This table gathers calculated melting point and band gap for 6 crystals of space group I4/mcm. The calculations were done in VASP with r2SCAN. Melting points come from a machine-learned potential, with a correction to r2SCAN.

\begin{tabular}{lrr}
\hline
crystal & melting point (K) & band gap (eV) \\
\hline
RbInTe2 & 934 & 1.47 \\
KInTe2 & 881 & 1.36 \\
InTlTe2 & 898 & 0.92 \\
Zr2Ni & 1236 & 0.00 \\
Ta2Ni & 1862 & 0.00 \\
Hf2Ni & 1419 & 0.00 \\
\hline
\end{tabular}

Crystals with a larger band gap mostly have a lower melting point. RbInTe2 and KInTe2 go against this. Although RbInTe2 has the larger band gap of the two, 1.47 eV against 1.36 eV, its melting point is higher, 934 K against 881 K.

The highest melting point belongs to Ta2Ni (1862 K). The lowest melting point belongs to KInTe2 (881 K). Averaged over the 3 crystals that contain indium, the melting point is 904 K. For the rest it is 1506 K.